For this exercise we computed the Fermi velocities of 14 crystals of two elements with RPBE, using Elk, and collected the results in the following table. Before these calculations, all structures were relaxed with a different method, PBEsol. Unlike the other columns, the mean atomic mass was not calculated but simply follows from the formula of each crystal.

| crystal | mean Fermi velocity (×10⁵ m/s) | mean atomic mass (u) |
|---|---|---|
| Ru2W (I4/mmm) | 2.41 | 128.7 |
| TaCo3 (Cu3Au type) | 2.64 | 89.4 |
| NbP (zinc blende) | 3.07 | 61.9 |
| TiNb (CsCl type) | 3.96 | 70.4 |
| AlTc2 (I4/mmm) | 4.35 | 73.7 |
| IrRu (WC type) | 5.61 | 146.6 |
| Li2Pb (antifluorite) | 6.69 | 73.7 |
| GaNi (CsCl type) | 7.01 | 64.2 |
| LiPd (CsCl type) | 7.65 | 56.7 |
| Ag2Pb (antifluorite) | 10.46 | 141.0 |
| AlAg (Cmmm) | 10.49 | 67.4 |
| Al2Au (antifluorite) | 11.01 | 83.6 |
| Ga2Au (antifluorite) | 11.36 | 112.1 |
| In2Au (antifluorite) | 11.68 | 142.2 |

Of all the crystals here, In2Au has the highest Fermi velocity (11.68 ×10⁵ m/s), while Ru2W has the lowest (2.41 ×10⁵ m/s). A plot of the Fermi velocity against the mean atomic mass would show the points scattered without a clear trend. If we follow one element down its group of the periodic table, keeping the rest fixed, the Fermi velocity rises at each step: Al2Au 11.01 ×10⁵ m/s, Ga2Au 11.36 ×10⁵ m/s, In2Au 11.68 ×10⁵ m/s.